### Table of net spin moment per atom and surface energy for films with (001) faces

For 8 films with (001) faces, the table gives the net spin moment per atom and surface energy, all calculated in Quantum ESPRESSO at the PBEsol level.

<table>
<tr><th>crystal</th><th>crystal structure</th><th>film</th><th>net moment per atom (μB)</th><th>surface energy (J/m²)</th></tr>
<tr><td>Co(001)</td><td>fcc</td><td>3.5 Å</td><td>1.822</td><td>2.9</td></tr>
<tr><td>CrF2(001)</td><td>P2_1/c</td><td>4.7 Å</td><td>1.333</td><td>0.8</td></tr>
<tr><td>Co3B(001)</td><td>Pnma</td><td>8.7 Å</td><td>0.927</td><td>3.0</td></tr>
<tr><td>CoCu(001)</td><td>P2/m</td><td>6.1 Å</td><td>0.841</td><td>2.0</td></tr>
<tr><td>MnAlGe(001)</td><td>P4/nmm</td><td>5.8 Å</td><td>0.772</td><td>1.4</td></tr>
<tr><td>Nb2CrCN2(001)</td><td>Immm</td><td>4.6 Å</td><td>0.430</td><td>2.3</td></tr>
<tr><td>Mg2MnB6(001)</td><td>C2/m</td><td>6.1 Å</td><td>0.245</td><td>2.0</td></tr>
<tr><td>TiAu2(001)</td><td>I4/mmm</td><td>8.5 Å</td><td>0.057</td><td>2.0</td></tr>
</table>

Knowing the net spin moment per atom of a crystal here doesn't tell you much about its surface energy. The 3 crystals that contain cobalt have a mean surface energy of 2.6 J/m², the others one of 1.7 J/m². The highest surface energy in the table belongs to Co3B(001), at 3.0 J/m², and the lowest surface energy belongs to CrF2(001), at 0.8 J/m².